This section collects change in volume per atom and distance to the site's neighbours for 14 point defects in crystals that contain carbon. The values are results of PBEsol calculations carried out with Quantum ESPRESSO.

| crystal | crystal structure | defect | change in volume (%) | mean distance to neighbours (Å) |
|---|---|---|---|---|
| HfC | I4/mmm | 12.5% N, +1% biaxial strain in the (001) plane | -0.36 | 2.3196 |
| Zr3Ta2C5 | R-3m | 20% N | -1.40 | 2.2995 |
| TaC | rock salt | Sc-doped, cell of 54 atoms | 0.16 | 2.2471 |
| Ti2CO | R-3m | 25% Hf | 5.90 | 2.2364 |
| Ti4C3 | R-3m | Zn-doped, cell of 28 atoms | -0.61 | 2.2157 |
| TiTa7Al2C6 | P3m1 | 16.7% N | -0.35 | 2.1741 |
| Ti4CN3 | R-3m | 16.7% O | 0.44 | 2.1672 |
| YNi2B2C | I4/mmm | 25% Cu | 1.59 | 2.1406 |
| VWC2 | Pmm2 | 25% Cr | -1.19 | 2.0978 |
| WSiC2 | P3m1 | Nb-doped, cell of 32 atoms | 0.77 | 2.0941 |
| Si4SnC5 | P3m1 | Ga-doped, cell of 30 atoms | 0.96 | 2.0421 |
| SiSnC2 | P3m1 | P-doped, cell of 32 atoms | -0.55 | 1.9159 |
| Si7SnC8 | R3m | 14.3% P | -0.47 | 1.8672 |
| MnFeC2O6 | R-3 | B-doped, cell of 40 atoms | -0.17 | 1.3806 |

Comparing the change in volume per atom with the distance to the site's neighbours across the table reveals no consistent pattern. Of all entries, Zr3Ta2C5 with 20% N shows the smallest change in volume per atom, -1.40 %, and Ti2CO with 25% Hf the largest, 5.90 %.